## Calculated density of states near the Fermi level, mean nearest-neighbour distance and layer spacing of sheets that contain antimony

Ran 9 sheets that contain antimony in VASP 6.6.1 with rev-vdW-DF2. The table lists the resulting density of states near the Fermi level, mean nearest-neighbour distance and layer spacing.

```
crystal                                  form  DOS within 0.2 eV of the Fermi level (states/eV per atom)  mean nearest-neighbour distance (Å)  layer spacing (Å)
AlSb                                 2 layers                                                        0.5                                2.821             9.5566
CrSbS3                               2 layers                                                        0.5                                2.412             9.1464
GaSb                     parallel, Sb over Ga                                                        0.4                                2.796             9.2929
ZnGeSb2                              3 layers                                                        0.4                                2.796             5.5024
GaSbTeSe2                            2 layers                                                        0.2                                2.730             9.5210
GeSb2S4           parallel, S over a deeper S                                                        0.1                                2.658            12.7127
GeBiSbSe4    turned 180°, Se over a deeper Se                                                        0.1                                2.807            13.3399
GeSb2Se4        parallel, Se over a deeper Se                                                        0.1                                2.788            13.1098
GaSb3Te2Se4                          2 layers                                                        0.1                                2.793             9.6055
```

As layer spacing goes up, density of states near the Fermi level mostly goes down. A few rows do not fit. AlSb is an exception with respect to GaSb. Its layer spacing is larger (9.5566 Å against 9.2929 Å), but its density of states near the Fermi level is higher (0.5 states/eV per atom against 0.4 states/eV per atom). Layer spacing runs from 5.5024 Å for ZnGeSb2 up to 13.3399 Å for GeBiSbSe4. Layer spacing is almost equal for AlSb and GaSb3Te2Se4, at 9.5566 Å and 9.6055 Å. But density of states near the Fermi level is 0.5 states/eV per atom for AlSb and 0.1 states/eV per atom for GaSb3Te2Se4.